# Crystals of space group Pm-3n compared by density and mean nearest-neighbour distance

SevenNet calculations at the SevenNet-0 level gave the density and mean nearest-neighbour distance of 13 crystals of space group Pm-3n shown in the table. The mean atomic mass depends only on the formula and is therefore not a calculated result.

| crystal | mean atomic mass (u) | density (g/cm³) | mean nearest-neighbour distance (Å) |
|---|---|---|---|
| Ta3Au | 184.95 | 16.99 | 2.70 |
| Pt3O4 | 92.75 | 11.88 | 2.00 |
| Nb3Ir | 117.73 | 11.21 | 2.67 |
| Nb3Os | 117.24 | 11.20 | 2.67 |
| Nb3Pt | 118.45 | 11.15 | 2.68 |
| GaMo3 | 89.39 | 9.60 | 2.56 |
| V3Pb | 90.01 | 9.41 | 2.59 |
| Cr3Rh | 64.72 | 8.62 | 2.39 |
| V3Ge | 56.36 | 6.91 | 2.45 |
| V3Ni | 52.88 | 6.86 | 2.41 |
| V3Ga | 55.64 | 6.73 | 2.46 |
| Ti3Sb | 66.34 | 6.18 | 2.69 |
| MgO | 20.15 | 2.23 | 2.00 |

For most crystals in the table, a larger mean nearest-neighbour distance corresponds to a higher mean atomic mass. One exception is V3Ga. Its mean nearest-neighbour distance is larger than that of Pt3O4 (2.46 Å against 2.00 Å), but its mean atomic mass, 55.64 u, is lower than that of Pt3O4, 92.75 u.

The same kind of exception occurs for Ti3Sb and Nb3Ir. Although Ti3Sb has the larger mean nearest-neighbour distance of the two (2.69 Å against 2.67 Å), its mean atomic mass is lower: 66.34 u against 117.73 u. The mean nearest-neighbour distance of Ta3Au is 2.70 Å and that of Nb3Pt is 2.68 Å, almost equal. Their mean atomic masses differ clearly, 184.95 u against 118.45 u.